# Computed mean nearest-neighbour distance and band gap of films with (110) faces

We calculated mean nearest-neighbour distance and band gap for 9 films with (110) faces with PBEsol in the unnamed plane-wave code, and the results are collected in the table below.

```
crystal         crystal structure                     film  mean nearest-neighbour distance (Å)  band gap (eV)
FeNi(110)                  P4/mmm                   14.0 Å                                 2.45           0.00
TiNbC2(110)                P4/mmm                   11.0 Å                                 2.12           0.00
Al2RhRu(110)                    –  10 Å, Al at the surface                                 2.55           0.00
Sr2SnO4(110)                 Cmce                    7.8 Å                                 2.11           2.41
SrCaSbI(110)               P4/mmm                    9.9 Å                                 3.16           0.41
Cs2PtBr6(110)               Fm-3m                    7.5 Å                                 2.72           1.64
BaSe(110)               rock salt                    6.9 Å                                 3.21           1.06
AlGaInP3(110)              C222_1                   10.6 Å                                 2.37           0.72
Fe5Co2Ni3(110)               P2/m                    6.4 Å                                 2.38           0.00
```

We could not find any clear link between band gap and mean nearest-neighbour distance in these results.